Maximum atomic spin moment and gap between filled and empty levels across point defects in crystals that contain titanium

For each of 9 point defects in crystals that contain titanium, we calculated the maximum atomic spin moment and gap between filled and empty levels with PBE, using CP2K 2026.2.

| crystal | crystal structure | defect | max. spin moment of an atom (μB) | gap between filled and empty levels (eV) |
|---|---|---|---|---|
| TiPtSi | half-Heusler | 12.5% Mn | 3.94 | 0.000 |
| TiSiO4 | C2 | P-doped, cell of 36 atoms | 0.95 | 1.478 |
| Sr3Ti2O7 | I4/mmm | 7.14% N | 0.83 | 0.000 |
| BaTiTe2H2 | Pmm2 | H vacancy (1-fold site), +0.75% biaxial strain in the (100) plane, cell of 23 atoms | 1.02 | 0.165 |
| Ba2SrTi3O9 | Pm | 11.1% N | 0.89 | 0.000 |
| HfTiPb2O6 | P4mm | Ga-doped, cell of 30 atoms | 0.75 | 0.689 |
| HfTiO4 | I-4m2 | H interstitial, cell of 31 atoms | 0.58 | 0.697 |
| SrTiO3 | cubic perovskite | O interstitial, cell of 41 atoms | 1.21 | 1.350 |
| TiO2 | P2_1/c | 25% Nb | 0.33 | 0.000 |

TiO2 with 25% Nb and TiPtSi with 12.5% Mn mark the lower and upper limits of the maximum atomic spin moment, with 0.33 μB and 3.94 μB respectively. We see no consistent pattern linking maximum atomic spin moment to gap between filled and empty levels among these crystals.